Below you will find 11 fluorine-doped crystals. Their change in volume per atom and distance to the site's neighbours were computed with PBEsol in the unnamed code.

| crystal | crystal structure | defect | change in volume (%) | mean distance to neighbours (Å) |
|---|---|---|---|---|
| MgZnGe2O6 | R3 | F-doped, cell of 40 atoms | 2.35 | 2.105 |
| Mg2SiO4 | P-3m1 | F-doped, cell of 42 atoms | 1.77 | 1.935 |
| AlInO3 | R32 | F-doped, cell of 40 atoms | 1.50 | 2.165 |
| ZrTiPb2O6 | P4mm | F-doped, cell of 30 atoms | 1.47 | 2.124 |
| MgZn3O4 | Cm | F-doped, −2.4% biaxial strain in the (11-20) plane, cell of 32 atoms | 1.39 | 2.127 |
| Ca2CuO3 | Immm | F-doped, cell of 30 atoms | 1.16 | 2.013 |
| WC | WC type | F-doped, cell of 36 atoms | 0.84 | 2.275 |
| ThO2 | fluorite | F-doped, cell of 24 atoms | 0.68 | 2.483 |
| TiN | I4/mmm | F-doped, +0.75% biaxial strain in the (001) plane, cell of 32 atoms | 0.67 | 2.301 |
| ZrHf3O8 | Pmm2 | F-doped, cell of 24 atoms | 0.30 | 2.157 |
| Ba3SrTa2O9 | P6_3/m | F-doped, cell of 30 atoms | -0.49 | 2.403 |

The distance to the site's neighbours ranges from 1.935 Å for F-doped Mg2SiO4 up to 2.483 Å for F-doped ThO2. If you compare pairs of crystals, the one with the larger change in volume per atom mostly has the smaller distance to the site's neighbours.

The tendency does not hold for F-doped AlInO3 and F-doped Ca2CuO3. The change in volume per atom of F-doped AlInO3 is 1.50 % and that of F-doped Ca2CuO3 is 1.16 %, but the distance to the site's neighbours of F-doped AlInO3 (2.165 Å) is larger than that of F-doped Ca2CuO3 (2.013 Å). Averaged over the 3 crystals that contain magnesium, the distance to the site's neighbours is 2.056 Å, compared with 2.240 Å for the rest.